## Crystals that contain arsenic: mean nearest-neighbour distance and density

Below are 18 crystals that contain arsenic. Their mean nearest-neighbour distance and density were calculated using PBEsol as implemented in GPAW 26.7.0.

```
crystal            mean nearest-neighbour distance (Å)  density (g/cm³)
TlAs2 (P6/mmm)                                    2.94             8.94
K3Li3AsP (R3m)                                    2.78             1.89
La2AsN (R-3m)                                     2.77             6.68
KMnAs (P4/nmm)                                    2.76             4.03
ZrAs2 (Pnma)                                      2.71             7.18
LiAsSe2 (R3m)                                     2.70             4.83
In4SbAs3 (Amm2)                                   2.65             5.65
Sc4AsP3 (Pm-3m)                                   2.65             3.89
AlIn3SbAs3 (P3m1)                                 2.62             5.28
In2AsP (R3m)                                      2.57             5.23
GeSnAs2 (I-42d)                                   2.56             5.92
AlIn2As3 (I-4m2)                                  2.55             5.08
Al2In3SbAs4 (Cm)                                  2.55             5.03
Mg4As2S (P3m1)                                    2.46             2.47
AlGa4As5 (Imm2)                                   2.46             4.91
Zn2Sn2As3P (C2)                                   2.44             5.33
CaFe2AsP (I4mm)                                   2.38             5.73
B3SbAsP (P3m1)                                    2.04             5.05
```

We see no obvious link between density and mean nearest-neighbour distance in this set. At the top end, TlAs2 reaches a mean nearest-neighbour distance of 2.94 Å, and at the bottom end B3SbAsP has 2.04 Å.